### Computed entropy at 298 K and longitudinal speed of sound of crystals that contain sulfur

Calculated entropy at 298 K and longitudinal speed of sound are given here for 9 crystals that contain sulfur. The method is PET-OMAD-S, and the program is UPET.

| crystal | structure | entropy at 298 K (J/(K·mol of atoms)) | longitudinal speed of sound (km/s) |
|---|---|---|---|
| HfSnS4 | I-4 | 36 | 2.3 |
| Cd2TeS | R3m | 42 | 3.4 |
| CdHgS2 | R3m | 40 | 3.6 |
| CdS | NiAs type | 39 | 4.1 |
| Li8Te3S | Pm-3m | 28 | 4.1 |
| ZnCd3S4 | P-4m2 | 35 | 4.4 |
| Y4P3S | Pm-3m | 28 | 6.2 |
| ScS | rock salt | 25 | 7.0 |
| CaMg3S4 | Pm-3m | 27 | 7.3 |

The longitudinal speed of sound ranges from 2.3 km/s for HfSnS4 to 7.3 km/s for CaMg3S4. Where the entropy at 298 K is higher, the longitudinal speed of sound is usually lower. The tendency fails for CdHgS2 and HfSnS4. The entropy at 298 K is 40 J/(K·mol of atoms) for CdHgS2 and 36 J/(K·mol of atoms) for HfSnS4. The longitudinal speed of sound is 3.6 km/s for CdHgS2 and 2.3 km/s for HfSnS4, so that of CdHgS2 is higher. Crystals that contain cadmium number 4. Their longitudinal speed of sound averages 3.9 km/s. The rest average 5.4 km/s.